Crystals that contain oxygen: band gaps

We calculated the band gaps of 14 crystals that contain oxygen. The method was PBE, and the program was ABINIT. The geometries used here come from an earlier relaxation with r2SCAN. The column for mean atomic mass needs no calculation. The formula of each crystal determines it.

| crystal | structure | mean atomic mass (u) | band gap (eV) |
|---|---|---|---|
| NaHf2BiO6 | P4/mmm | 68.5 | 2.053 |
| Ba2TiSnO6 | Fm-3m | 53.7 | 2.901 |
| TiSi2O6 | C2/c | 22.2 | 3.461 |
| Al2O3 | C2/m | 20.4 | 4.777 |
| SiO2 | I-42d | 20.0 | 5.891 |
| BaTiO3 | R3m | 46.6 | 2.346 |
| ZrTiO4 | P-4m2 | 33.8 | 2.408 |
| LuYAl2O6 | I-42m | 41.4 | 3.852 |
| CO2 | P3_221 | 14.7 | 6.256 |
| Al2O3 | R3m | 20.4 | 4.338 |
| Ba3Ta2PbO9 | P6_3/mmc | 75.0 | 3.065 |
| CO2 | P6_422 | 14.7 | 6.304 |
| BaSrTi2O6 | Fm-3m | 41.7 | 1.850 |
| LaLuAl2O6 | I-42m | 46.4 | 3.882 |

There is an inverse tendency between mean atomic mass and band gap. Crystals with a higher mean atomic mass mostly show a smaller band gap. An example against the trend is Ba3Ta2PbO9. Its mean atomic mass of 75.0 u exceeds the 41.7 u of BaSrTi2O6. Its band gap of 3.065 eV is nonetheless larger than that of BaSrTi2O6, which is 1.850 eV. 5 crystals in the table contain titanium. Their mean band gap is 2.593 eV. The remaining crystals average 4.491 eV.